Volume per atom and minimum direct gap for a set of crystals of space group Pm

For 9 crystals of space group Pm, volume per atom and minimum direct gap were calculated with PBE+D3(BJ) using GPAW. The results are given below. The column for mean atomic mass is computed from the formula alone. Calculations of this type leave open whether these crystals can all be made. Some of them have so far existed only on paper.

| crystal | mean atomic mass (u) | volume per atom (Å³) | minimum direct gap (eV) |
|---|---|---|---|
| Ti2AsPCl2 | 45.42 | 19.8 | 0.7 |
| WMoS4 | 68.01 | 17.3 | 1.6 |
| SnSeS | 76.58 | 24.0 | 0.9 |
| CrMoO6 | 30.49 | 14.8 | 2.3 |
| SnPb3O4 | 100.54 | 18.8 | 1.6 |
| Mo4Te3S5 | 77.24 | 19.8 | 1.0 |
| HfTiS6 | 52.34 | 18.9 | 0.7 |
| WMo3Se2S6 | 68.50 | 17.9 | 1.3 |
| Hf2PS2Cl | 81.25 | 21.9 | 0.3 |

A larger volume per atom mostly goes with a smaller minimum direct gap in this table. The tendency does not hold for SnSeS compared with Ti2AsPCl2. With volume per atom values of 24.0 Å³ and 19.8 Å³, their minimum direct gaps are 0.9 eV and 0.7 eV, so the minimum direct gap of SnSeS is larger. Averaged over the 4 entries that contain molybdenum, the minimum direct gap is 1.6 eV, compared with 0.8 eV for the rest. SnPb3O4 and HfTiS6 have nearly the same volume per atom (18.8 Å³ and 18.9 Å³) but clearly different minimum direct gaps (1.6 eV and 0.7 eV).